For 10 point defects in crystals that contain cerium, the maximum shift of a host atom, outward shift of the neighbours and defect formation energy were computed at the MACE-MPA-0 level in MACE and are listed here.

<table>
<tr><th>crystal</th><th>crystal structure</th><th>defect</th><th>max. shift of a host atom (Å)</th><th>mean outward shift of neighbours (Å)</th><th>defect formation energy (eV)</th></tr>
<tr><td>LaCeH4</td><td>R-3m</td><td>Ce-on-La antisite, cell of 24 atoms</td><td>0.04</td><td>-0.040</td><td>0.365</td></tr>
<tr><td>CeHfO4</td><td>C2/c</td><td>Ce-on-Hf antisite, cell of 24 atoms</td><td>0.22</td><td>0.117</td><td>0.683</td></tr>
<tr><td>CeNiAs</td><td>P6_3/mmc</td><td>Ni vacancy, cell of 23 atoms</td><td>0.05</td><td>-0.052</td><td>0.748</td></tr>
<tr><td>CeRhAs</td><td>Pnma</td><td>As-on-Rh antisite, cell of 24 atoms</td><td>0.26</td><td>0.099</td><td>1.121</td></tr>
<tr><td>CeAs</td><td>rock salt</td><td>Ce vacancy, cell of 31 atoms</td><td>0.07</td><td>0.068</td><td>1.149</td></tr>
<tr><td>LaCe2O3</td><td>P-3m1</td><td>Ce vacancy, cell of 23 atoms</td><td>0.14</td><td>0.111</td><td>2.293</td></tr>
<tr><td>CeAl2</td><td>cubic Laves</td><td>Ce vacancy, cell of 23 atoms</td><td>0.11</td><td>-0.005</td><td>2.310</td></tr>
<tr><td>LaCeSb2Te2</td><td>P4mm</td><td>Te vacancy (next to 4 Ce and 1 La), cell of 23 atoms</td><td>0.11</td><td>0.105</td><td>2.838</td></tr>
<tr><td>CeCo2Si2</td><td>I4/mmm</td><td>Si vacancy, cell of 24 atoms</td><td>0.09</td><td>0.025</td><td>3.268</td></tr>
<tr><td>Ce2ZrS6</td><td>P-3m1</td><td>Ce vacancy, cell of 35 atoms</td><td>0.92</td><td>0.193</td><td>7.718</td></tr>
</table>

The outward shift of the neighbours ranged from -0.052 Å for the Ni vacancy in CeNiAs to 0.193 Å for the Ce vacancy in Ce2ZrS6. Crystals with a larger outward shift of the neighbours mostly had a larger maximum shift of a host atom as well, though not in every case. An exception to this was found in the Ce vacancy in CeAs compared with the Ce vacancy in CeAl2: 0.068 Å against -0.005 Å for the outward shift of the neighbours, which is larger for the Ce vacancy in CeAs, but 0.07 Å against 0.11 Å for the maximum shift of a host atom, which is smaller for the Ce vacancy in CeAs.